Below you'll find 13 crystals of space group I-4m2 with their transverse speed of sound, formation energy and estimated Vickers hardness. These are calculated values. The method was PBEsol, run in Quantum ESPRESSO.

\begin{tabular}{lrrr}
\hline
crystal & transverse speed of sound (km/s) & formation energy (eV/atom) & estimated Vickers hardness (GPa) \\
\hline
Ga2InSb3 & 2.15 & -0.09 & 4 \\
In3As2P & 2.29 & -0.19 & 4 \\
AlIn4As5 & 2.32 & -0.23 & 4 \\
In5As2P3 & 2.41 & -0.20 & 4 \\
Al2InSbAs2 & 2.62 & -0.23 & 5 \\
Ga2InSbAs2 & 2.41 & -0.19 & 5 \\
In2BAsP2 & 2.55 & 0.09 & 5 \\
Al3AsP2 & 3.92 & -0.53 & 7 \\
AlGa2As2P & 3.18 & -0.38 & 7 \\
Al3As2N & 3.50 & -0.49 & 7 \\
Al2BAs2P & 3.87 & -0.19 & 8 \\
AlIn2N3 & 3.35 & -0.46 & 10 \\
Ga2InN3 & 3.55 & -0.38 & 12 \\
\hline
\end{tabular}

The transverse speed of sound of Al3AsP2 is the highest here, 3.92 km/s. The transverse speed of sound of Ga2InSb3 is the lowest, 2.15 km/s. Crystals with a higher estimated Vickers hardness mostly have a higher transverse speed of sound as well. It is a tendency, not a strict rule.

Compare AlIn2N3 with Al3AsP2. AlIn2N3 has the higher estimated Vickers hardness of the two, 10 GPa against 7 GPa. Its transverse speed of sound is still lower, 3.35 km/s against 3.92 km/s. The mean transverse speed of sound is 2.63 km/s for the 9 crystals that contain indium. It is 3.62 km/s for all others.